## Table of mean nearest-neighbour distance, density and band gap for crystals of four elements

For 8 crystals of four elements I have put together the mean nearest-neighbour distance, density and band gap below. None of these numbers are measured. They come from CAM-B3LYP calculations run in VASP 6.6.1. Unlike the other columns, the mean atomic mass is simply worked out from the formula and is not a computed result.

| crystal | mean atomic mass (u) | mean nearest-neighbour distance (Å) | density (g/cm³) | band gap (eV) |
|---|---|---|---|---|
| MgZrTlIr (F-43m) | 128 | 2.87 | 11.7 | 3.2 |
| MgZrInIr (F-43m) | 106 | 2.85 | 9.9 | 3.3 |
| ZnCu2GeSe4 (I-42m) | 73 | 2.41 | 5.4 | 3.4 |
| MgZrAlIr (F-43m) | 84 | 2.77 | 8.5 | 3.8 |
| Al2CuAuSe4 (I-4) | 79 | 2.44 | 5.6 | 4.4 |
| Al2GaAg3S6 (P31m) | 53 | 2.42 | 4.7 | 5.2 |
| AlCd2AgS4 (I-42m) | 61 | 2.38 | 4.3 | 5.2 |
| Zn2AlAgS4 (I-42m) | 49 | 2.32 | 3.9 | 5.8 |

- The mean atomic mass and the density mostly move together in this table, with a higher mean atomic mass usually meaning a higher density.
- An example that does not fit is AlCd2AgS4, whose mean atomic mass of 61 u is higher than the 53 u of Al2GaAg3S6, while its density, at 4.3 g/cm³, is lower than the 4.7 g/cm³ of Al2GaAg3S6.
- The reason AlCd2AgS4 ends up less dense than Al2GaAg3S6, despite heavier atoms, is the room each atom occupies. In AlCd2AgS4 it is 23.597 Å³ per atom, in Al2GaAg3S6 only 18.865 Å³. Density is simply mean atomic mass over volume per atom, and here the volume wins.